## Calculated maximum atomic spin moment and mean nearest-neighbour distance for films that contain sulfur

Calculated maximum atomic spin moment and mean nearest-neighbour distance are given for 6 films that contain sulfur. The calculations were done with PBEsol in VASP 6.6.1.

```
crystal         crystal structure                    film  max. spin moment of an atom (μB)  mean nearest-neighbour distance (Å)
KMnCuS2(100)                I-4m2                   5.8 Å                              3.73                                 2.42
V5S2O8(100)                     –  11 Å, S at the surface                              1.25                                 1.90
La2FeS2O2(010)               C2/m                   5.8 Å                              3.25                                 2.16
MnS(001)                rock salt                   7.4 Å                              4.10                                 2.47
KGdS2(11-20)                 R-3m                   8.1 Å                              6.78                                 2.75
CrAgS2(11-20)                 R3m                   6.9 Å                              2.90                                 2.31
```

Of all entries, the mean nearest-neighbour distance of KGdS2(11-20) is largest (2.75 Å). That of V5S2O8(100) is smallest (1.90 Å). On the whole, the mean nearest-neighbour distance is larger in crystals whose maximum atomic spin moment is larger. The trend is not without exceptions. One exception is La2FeS2O2(010) compared with CrAgS2(11-20): La2FeS2O2(010) has the larger maximum atomic spin moment of the two (3.25 μB against 2.90 μB), yet its mean nearest-neighbour distance is smaller (2.16 Å against 2.31 Å).